Each of the 16 crystals of space group P-6m2 that contain carbon in the table has its formation energy and volume per atom listed, as calculated with SevenNet-l3i5 in SevenNet. Calculations of this kind do not show whether all of these crystals can be made, and some of them exist only on paper.

```
crystal     formation energy (eV/atom)  volume per atom (Å³)
SrAgCO3F                        −1.881                  15.7
RbZnCO3F                        −1.673                  14.0
Zr2CN                           −1.181                  12.9
Zr4AlGeC2                       −0.777                  17.2
Nb3CN2                          −0.737                  11.4
TiNbAlC                         −0.682                  14.4
HfNbAlC                         −0.626                  15.8
Sr2Sc2As2C                      −0.554                  25.0
LuYIr6B3C                       −0.480                  13.4
LuYIr6B2C2                      −0.287                  13.3
ZnCr4GeC2                       −0.177                  11.1
Ta2NbVC4                        −0.157                  11.2
LuYIr6BC3                       −0.077                  13.2
TaWMo2C4                         0.010                  12.5
Na4SrCS                          0.040                  23.2
Na6CS                            0.065                  21.3
```

The volume per atom ranges from 11.1 Å³ for ZnCr4GeC2 up to 25.0 Å³ for Sr2Sc2As2C. The formation energies do not follow the volumes per atom in any recognisable pattern.